Exercise: comparing minimum direct gap and mean nearest-neighbour distance across sheets that contain germanium

Here are 10 sheets that contain germanium together with their minimum direct gap and mean nearest-neighbour distance. These values are calculated, not measured: the method is LDA, and the program is VASP.

| crystal | form | minimum direct gap (eV) | mean nearest-neighbour distance (Å) |
|---|---|---|---|
| GeBiSbTe4 | single layer | 0.57 | 2.955 |
| GeSnPb2S4 | single layer | 1.05 | 2.559 |
| MgGe2O3 | single layer | 2.50 | 1.960 |
| GeSb2Te3Se | single layer | 0.45 | 2.881 |
| GeC | parallel, C over Ge | 1.55 | 1.861 |
| InGeBiS4 | single layer | 0.73 | 2.595 |
| Ba2GeSnTe4 | single layer | 0.47 | 3.012 |
| Ge2Bi2Se5 | single layer | 0.70 | 2.797 |
| Ba2GeSnS4 | single layer | 0.57 | 2.692 |
| InGeBiSe4 | single layer | 0.67 | 2.718 |

The minimum direct gap ranges from 0.45 eV for GeSb2Te3Se up to 2.50 eV for MgGe2O3. As a rule, a larger minimum direct gap tends to come with a smaller mean nearest-neighbour distance in this table, though not in every case. Compare Ge2Bi2Se5 and Ba2GeSnS4. Ge2Bi2Se5 has the larger minimum direct gap, 0.70 eV against 0.57 eV. But its mean nearest-neighbour distance, 2.797 Å, is larger than the 2.692 Å of Ba2GeSnS4.